The table lists the effective electron mass, static permittivity and effective hole mass of 13 crystals of space group Pm that contain oxygen, calculated with PBEsol in VASP.

```json
[
  {"crystal": "Mg3CdO4", "electron mass (mₑ)": 0.290, "static relative permittivity": 6.95, "hole mass (mₑ)": 1.194},
  {"crystal": "TaSbO5", "electron mass (mₑ)": 0.470, "static relative permittivity": 26.17, "hole mass (mₑ)": 1.998},
  {"crystal": "ZrSiGeSnO8", "electron mass (mₑ)": 0.370, "static relative permittivity": 18.23, "hole mass (mₑ)": 1.683},
  {"crystal": "ZrHfGeSnO8", "electron mass (mₑ)": 0.379, "static relative permittivity": 20.38, "hole mass (mₑ)": 1.729},
  {"crystal": "Si2GeSnO8", "electron mass (mₑ)": 0.326, "static relative permittivity": 12.49, "hole mass (mₑ)": 1.370},
  {"crystal": "SiGeSn2O8", "electron mass (mₑ)": 0.237, "static relative permittivity": 13.57, "hole mass (mₑ)": 1.510},
  {"crystal": "Ba2SeSO6", "electron mass (mₑ)": 0.892, "static relative permittivity": 9.72, "hole mass (mₑ)": 2.710},
  {"crystal": "Pb2SeSO6", "electron mass (mₑ)": 0.563, "static relative permittivity": 34.88, "hole mass (mₑ)": 1.871},
  {"crystal": "MgZnO2", "electron mass (mₑ)": 0.256, "static relative permittivity": 7.59, "hole mass (mₑ)": 0.900},
  {"crystal": "CdGeH2O4", "electron mass (mₑ)": 0.251, "static relative permittivity": 15.60, "hole mass (mₑ)": 1.512},
  {"crystal": "HfSiGeSnO8", "electron mass (mₑ)": 0.323, "static relative permittivity": 15.91, "hole mass (mₑ)": 1.714},
  {"crystal": "Zr2SiGeO8", "electron mass (mₑ)": 0.532, "static relative permittivity": 23.46, "hole mass (mₑ)": 1.852},
  {"crystal": "SiGe2SnO8", "electron mass (mₑ)": 0.256, "static relative permittivity": 13.19, "hole mass (mₑ)": 1.339}
]
```

Where the effective hole mass is larger, the static permittivity is usually higher too. Ba2SeSO6 and ZrSiGeSnO8 run against this tendency: Ba2SeSO6 has the larger effective hole mass (2.710 mₑ against 1.683 mₑ), yet its static permittivity is lower, 9.72 against 18.23. The highest static permittivity in the table belongs to Pb2SeSO6, at 34.88, and the lowest to Mg3CdO4, at 6.95.